## Formation energy, maximum atomic spin moment and volume per atom of crystals that contain titanium

Below are 17 crystals that contain titanium. The formation energy, maximum atomic spin moment and volume per atom shown for them are r2SCAN results from the unnamed code.

\begin{tabular}{lrrrr}
\hline
crystal & structure & formation energy (eV/atom) & max. spin moment of an atom (μB) & volume per atom (Å³) \\
\hline
TiSi2GeSn2C2 & P3m1 & 0.5301 & 1.3 & 18.7 \\
TiAg3 & P6\_3/mmc & 0.1401 & 1.2 & 17.3 \\
Ti3Ag5 & Amm2 & 0.0975 & 1.2 & 17.1 \\
Ti3Ta & Fm-3m & 0.0935 & 1.0 & 17.4 \\
TiFeCu2Se4 & I-42m & -0.5842 & 3.3 & 21.9 \\
Ti2VPt & Heusler & -0.6049 & 1.6 & 15.2 \\
ZrTi2VN4 & C2/m & -1.7545 & 1.6 & 10.1 \\
Ti2CoNiO6 & R3 & -2.4740 & 2.5 & 10.1 \\
TiVP4O14 & P1 & -2.5544 & 0.8 & 12.8 \\
Ba2TiRuO6 & P4/mmm & -2.7071 & 1.1 & 12.7 \\
Ca2TiRuO6 & I4/m & -2.7336 & 1.1 & 11.3 \\
TiVO4 & Pnc2 & -2.9435 & 0.9 & 9.9 \\
TiTaO4 & P-4m2 & -2.9985 & 0.6 & 10.3 \\
HfTi2WO8 & Cmmm & -3.0608 & 0.6 & 11.2 \\
YTiAl2O6 & I-42m & -3.2594 & 0.8 & 9.6 \\
YTiTa2O8 & C2 & -3.2781 & 0.8 & 11.4 \\
La2ScTiO6 & I4/m & -3.6342 & 0.5 & 12.7 \\
\hline
\end{tabular}

Put the formation energy next to the maximum atomic spin moment. Where the formation energy is higher, the maximum atomic spin moment is mostly larger as well. Not every pair follows this. For TiAg3, the formation energy is 0.1401 eV/atom, above the -2.4740 eV/atom of Ti2CoNiO6. But the maximum atomic spin moment of TiAg3 is 1.2 μB, which is smaller than the 2.5 μB of Ti2CoNiO6.